Calculated maximum gap near the Fermi level and maximum atomic spin moment of point defects in crystals that contain oxygen

For 9 point defects in crystals that contain oxygen we list here the maximum gap near the Fermi level and maximum atomic spin moment, which were obtained from calculations with PBE, carried out in SIESTA. The crystal structures used here had been relaxed beforehand with PBEsol.

| crystal | crystal structure | defect | max. gap near the Fermi level (eV) | max. spin moment of an atom (μB) |
|---|---|---|---|---|
| HfSnO4 | Cmmm | 25% N, −0.8% biaxial strain in the (010) plane | 0.786 | 0.70 |
| LiTaO3 | R3c | Ta vacancy, cell of 39 atoms | 2.263 | 1.00 |
| Si2N2O | Cmc2_1 | Si vacancy, cell of 29 atoms | 4.632 | 0.89 |
| Mg4SiGeO8 | P3m1 | Mg vacancy (site 2 of 2), cell of 27 atoms | 3.694 | 0.36 |
| LiNbZnO4 | P4_122 | Zn vacancy, cell of 27 atoms | 3.372 | 0.29 |
| GaInO3 | R32 | Ga vacancy, cell of 39 atoms | 1.627 | 0.35 |
| MgTa2O6 | Pmn2_1 | Ta vacancy, cell of 35 atoms | 2.602 | 0.93 |
| Zr3HfO8 | Pmm2 | Nb-doped, cell of 24 atoms | 3.315 | 0.74 |
| AlGaO3 | C2/m | Cd-doped, cell of 30 atoms | 2.796 | 0.13 |

The largest maximum atomic spin moment in the table belongs to the Ta vacancy in LiTaO3 and the smallest to Cd-doped AlGaO3, the two values being 1.00 μB and 0.13 μB. The maximum gap near the Fermi level and the maximum atomic spin moment of these crystals do not appear to be related in any clear way. The Zn vacancy in LiNbZnO4 and Nb-doped Zr3HfO8 have nearly the same maximum gap near the Fermi level, 3.372 eV and 3.315 eV, but their maximum atomic spin moments differ clearly, at 0.29 μB and 0.74 μB.